Shear modulus, minimum optical phonon frequency and Debye temperature across a set of crystals of space group P1

The table below gives the shear modulus, minimum optical phonon frequency and Debye temperature of 9 crystals of space group P1, calculated with PET-OMat-S in UPET 0.3.1.

| crystal | shear modulus (GPa) | min. optical phonon at Γ (cm⁻¹) | elastic Debye temperature (K) |
|---|---|---|---|
| Zn2HgTe3 | 18 | 20.40 | 174 |
| Ag4SiGeS6 | 16 | 22.88 | 222 |
| Al2TeSe2 | 17 | 48.57 | 226 |
| Li4SiGeS6 | 17 | 84.54 | 339 |
| K2Li8NbVO10 | 42 | 85.19 | 558 |
| Al3Ga3AsP5 | 47 | 96.43 | 444 |
| HfZn4Si2GeN8 | 85 | 111.09 | 549 |
| Mg4ZrSi2SnN8 | 76 | 131.91 | 626 |
| Si9Ge3N16 | 119 | 148.01 | 840 |

The minimum optical phonon frequency runs from 20.40 cm⁻¹ for Zn2HgTe3 up to 148.01 cm⁻¹ for Si9Ge3N16. In most cases, going to a crystal with a higher Debye temperature also brings a higher minimum optical phonon frequency. A counterexample is K2Li8NbVO10, which has a higher Debye temperature than Al3Ga3AsP5 (558 K against 444 K) and still a minimum optical phonon frequency that is lower (85.19 cm⁻¹ against 96.43 cm⁻¹).